# Crystals that contain tin: mean nearest-neighbour distance, elastic constant C44 and Debye temperature

The values in the table are not measured but calculated: mean nearest-neighbour distance, elastic constant C44 and Debye temperature for 12 crystals that contain tin, obtained with rev-vdW-DF2 in CP2K 2026.2. The mean atomic mass is taken from the formula, not computed in the calculations.

| crystal | structure | mean nearest-neighbour distance (Å) | mean atomic mass (u) | C44 (GPa) | elastic Debye temperature (K) |
|---|---|---|---|---|---|
| YAuSn | half-Heusler | 2.912 | 135 | 45 | 246.8 |
| LaSn3 | Cu3Au type | 3.448 | 124 | 31 | 196.2 |
| ScAuSn | half-Heusler | 2.814 | 120 | 56 | 267.7 |
| Sn2TeSe | P4/mmm | 3.145 | 111 | 15 | 220.5 |
| Pd3Sn | Cu3Au type | 2.864 | 109 | 67 | 295.3 |
| Sn2TeS | P4/mmm | 3.106 | 99 | 15 | 234.8 |
| K2Sn2SbP | P3m1 | 3.012 | 78 | 16 | 204.6 |
| SiSn | zinc blende | 2.634 | 73 | 45 | 315.1 |
| SnC | zinc blende | 2.214 | 65 | 114 | 466.1 |
| GeSnS2 | R3m | 2.714 | 64 | 28 | 251.5 |
| KSnP | P6_3mc | 2.857 | 63 | 17 | 247.7 |
| SrSnO3 | cubic perovskite | 2.231 | 51 | 85 | 528.4 |

If we order the crystals by mean nearest-neighbour distance, the Debye temperature mostly falls along the list. A case that runs against it is Pd3Sn, whose mean nearest-neighbour distance of 2.864 Å exceeds the 2.714 Å of GeSnS2, while its Debye temperature of 295.3 K is higher than the value for GeSnS2, 251.5 K. In this set, no crystal has a Debye temperature above that of SrSnO3 (528.4 K), and none has one below that of LaSn3 (196.2 K).